### A computational survey of distance to the site's neighbours, maximum gap near the Fermi level and change in volume per atom in point defects in crystals that contain nitrogen

We report the distance to the site's neighbours, maximum gap near the Fermi level and change in volume per atom of 14 point defects in crystals that contain nitrogen. All values were obtained from r2SCAN calculations performed with VASP 6.6.1.

```
crystal    crystal structure                      defect  mean distance to neighbours (Å)  max. gap near the Fermi level (eV)  change in volume (%)
Al5InN6                 P31m  Sn-doped, cell of 36 atoms                           2.1326                                3.06                 3.080
CaCd2C3N6               C2/m                     8.33% O                           1.2176                                2.57                 2.963
Si3N4                  Fd-3m                     12.5% C                           1.8966                                2.48                 2.323
ScGaInN3                P3m1                     8.33% O                           2.2701                                1.94                 0.686
Al5GaN6                 P31m  Si-doped, cell of 36 atoms                           2.2494                                1.86                 4.911
AlN              zinc blende  Ge-doped, cell of 32 atoms                           2.2609                                1.57                 5.729
Sc2InN3               I4/mmm  Zr-doped, cell of 30 atoms                           2.2566                                0.86                 0.377
AlGaIn2N4                I-4  Hg-doped, cell of 32 atoms                           2.2470                                0.82                 2.669
Sc5AlN6                 C2/m   O-doped, cell of 24 atoms                           2.2665                                0.72                -0.519
B2PN                   P-4m2  Si-doped, cell of 32 atoms                           2.0119                                0.64                 4.192
Y2Sc5N7                 R-3m                     14.3% O                           2.3693                                0.51                -0.681
Hf3N4                  I-43d  Sb-doped, cell of 28 atoms                           2.3862                                0.45                 1.743
YScIn2N4                  Cm                      25% Pb                           2.4684                                0.36                 3.408
GaIn5N6                 P31m  Pb-doped, cell of 36 atoms                           2.2738                                0.35                 1.300
```

The largest maximum gap near the Fermi level in the table, 3.06 eV, belongs to Sn-doped Al5InN6, and the smallest, 0.35 eV, to Pb-doped GaIn5N6. Crystals with a larger maximum gap near the Fermi level tend to have a smaller distance to the site's neighbours. A counterexample is given by ScGaInN3 with 8.33% O and Si-doped B2PN. With a maximum gap near the Fermi level of 1.94 eV, ScGaInN3 with 8.33% O exceeds Si-doped B2PN (0.64 eV) in this respect, but its distance to the site's neighbours, 2.2701 Å, is larger than the 2.0119 Å found for Si-doped B2PN.